The table below gives the density, volume per atom and minimum direct gap of 9 crystals of three elements, calculated with GAM in VASP 6.6.1. The mean atomic mass is not a calculated result but follows from the formula.

```
crystal	structure	density (g/cm³)	mean atomic mass (u)	volume per atom (Å³)	minimum direct gap (eV)
Al7Sb3As4	R3m	3.766	61	26.89	0.4
Al5Sb3P2	R3m	3.542	56	26.36	0.3
TiPtSn	half-Heusler	9.735	121	20.56	1.2
TiPtGe	half-Heusler	9.657	105	18.09	1.5
TiPtSi	half-Heusler	8.941	90	16.78	1.6
Mg3AsN	Pm-3m	3.456	32	15.55	0.4
Bi2TeO6	Cmce	8.380	71	14.13	1.5
SrSnO3	I4/mcm	6.073	51	13.91	1.5
BaMg2O3	Immm	4.694	39	13.79	3.4
```

At 3.4 eV, the minimum direct gap of BaMg2O3 is the largest in the table. The minimum direct gap of Al5Sb3P2, at 0.3 eV, is the smallest. On the whole, a larger minimum direct gap goes with a smaller volume per atom. Compare TiPtGe with Mg3AsN: the minimum direct gap is 1.5 eV for TiPtGe and 0.4 eV for Mg3AsN, so larger for TiPtGe, whereas the volume per atom of TiPtGe, 18.09 Å³, is larger than that of Mg3AsN, 15.55 Å³. Another exception is found for TiPtSi and Bi2TeO6. Of the two, TiPtSi has the larger minimum direct gap, at 1.6 eV against 1.5 eV, but its volume per atom (16.78 Å³) is larger than that of Bi2TeO6 (14.13 Å³). Replacing one element by the next in its group lowers the minimum direct gap each time: TiPtSi 1.6 eV, TiPtGe 1.5 eV, TiPtSn 1.2 eV. Of the crystals listed, 3 contain oxygen. Their mean minimum direct gap is 2.1 eV, compared with 0.9 eV for the others.